Here are 10 crystals that contain cobalt, with their volume per atom, formation energy and net spin moment per atom as calculated with PBE using VASP 6.6.1. One known tendency of PBE is to give slightly larger volumes than measured, and hence slightly low densities.

| crystal | volume per atom (Å³) | formation energy (eV/atom) | net moment per atom (μB) |
|---|---|---|---|
| CoBiSb (P2_1/c) | 21.89 | -0.044 | 0.000 |
| SrCo2P4 (Fddd) | 16.60 | -0.656 | 0.000 |
| SrZn2Co4 (I4/mcm) | 15.77 | 0.042 | 0.761 |
| La2Al16Co9 (Immm) | 14.86 | -0.488 | 0.000 |
| AlCoAgRu (F-43m) | 14.11 | 0.143 | 0.477 |
| BaSrMnCoO5 (Pmmm) | 13.21 | -2.004 | 0.649 |
| Zr2Co12As7 (P-6) | 13.06 | -0.412 | 0.317 |
| CoRu2 (CdI2 type) | 12.95 | 0.180 | 0.415 |
| MnFe4CoNi2 (P4/mmm) | 11.59 | 0.069 | 1.992 |
| Fe3Co (Cmmm) | 11.50 | -0.012 | 2.314 |

By and large, the larger the net spin moment per atom, the smaller the volume per atom. The tendency has exceptions, among them SrZn2Co4 and Zr2Co12As7. Although the net spin moment per atom of SrZn2Co4 is larger, at 0.761 μB against 0.317 μB, its volume per atom is larger: 15.77 Å³ against 13.06 Å³.